### Table of net spin moments per atom for crystals that contain oxygen

Calculations with optB88-vdW in VASP give the net spin moments per atom of the 9 crystals that contain oxygen shown in the table. All structures had been relaxed with r2SCAN before these calculations were made. The mean atomic mass follows from the formula alone and is not computed.

| crystal | structure | net moment per atom (μB) | mean atomic mass (u) |
|---|---|---|---|
| Ba2TaFeO6 | Fm-3m | 0.5 | 60.7 |
| Fe2TeO6 | P4_2/mnm | 0.9 | 37.3 |
| Ca2RhO4 | Cmce | 0.1 | 35.3 |
| ScRuBi2O6 | P4/mmm | 0.1 | 66.0 |
| Zr2VWO8 | Cmmm | 0.3 | 45.4 |
| Ca2OsO4 | Cmce | 0.1 | 47.8 |
| LaFeO3 | R-3c | 0.7 | 48.6 |
| TiVO4 | P2_12_12_1 | 0.2 | 27.1 |
| NiSb2O6 | P-31m | 0.2 | 44.2 |

Within this set, the mean atomic mass does not follow the net spin moment per atom in any clear way.